### Calculated minimum direct gap and density for crystals that contain oxygen

We calculated the minimum direct gap and density for 9 crystals that contain oxygen, using PBEsol in VASP, and collected the results in the table that follows.

```
crystal,minimum direct gap (eV),density (g/cm³)
TaAlGe2O6 (P4/mmm),1.21,6.529
SrZrTeO2 (P4/mmm),1.76,5.391
NaLaTi2O6 (I-42m),2.08,5.156
VInO4 (I4_1/amd),2.53,5.197
Ba2H3NO6 (P-62m),2.56,4.165
NaLiMoSnO6 (R3),2.56,5.070
Ba2TeSeO6 (Pm),3.11,5.445
La5ScO9 (R3),3.87,6.310
KYHf2O6 (I-42m),4.19,7.496
```

In this table the density and the minimum direct gap don't show any clear relation to each other. If you run down the column, KYHf2O6 has the highest density at 7.496 g/cm³, and Ba2H3NO6 has the lowest at 4.165 g/cm³. SrZrTeO2 and Ba2TeSeO6 have nearly the same density, 5.391 g/cm³ and 5.445 g/cm³, yet their minimum direct gaps are clearly apart, at 1.76 eV and 3.11 eV.